# Computed maximum atomic spin moment and formation energy of crystals of space group P4/mmm

We calculated the maximum atomic spin moment and formation energy of 9 crystals of space group P4/mmm with PBE in VASP. The table reports the results. The column of mean atomic masses is taken from the formulas rather than computed.

\begin{tabular}{lrrr}
\hline
crystal & max. spin moment of an atom (μB) & formation energy (eV/atom) & mean atomic mass (u) \\
\hline
Ca4Mn2Al2O11 & 2.60 & -2.56 & 26.32 \\
CsYCr2O6 & 2.00 & -2.10 & 42.18 \\
Cr2FeSnC & 1.37 & 0.04 & 58.11 \\
TiCrPb2O6 & 1.96 & -1.91 & 61.03 \\
In4Co15Ge & 1.53 & 0.19 & 70.80 \\
Co2NiRu3 & 1.43 & 0.30 & 79.96 \\
AlNi12Pt3 & 0.76 & -0.15 & 82.28 \\
Nb2FeRu & 1.67 & -0.16 & 85.68 \\
FePt3 & 3.29 & -0.21 & 160.27 \\
\hline
\end{tabular}

The maximum atomic spin moment mostly falls as the formation energy rises. In4Co15Ge and AlNi12Pt3 form an exception. The formation energy of In4Co15Ge (0.19 eV/atom) is higher than that of AlNi12Pt3 (-0.15 eV/atom). Even so, the maximum atomic spin moment of In4Co15Ge (1.53 μB) is larger than that of AlNi12Pt3 (0.76 μB). The maximum atomic spin moment is largest for FePt3 (3.29 μB). It is smallest for AlNi12Pt3 (0.76 μB).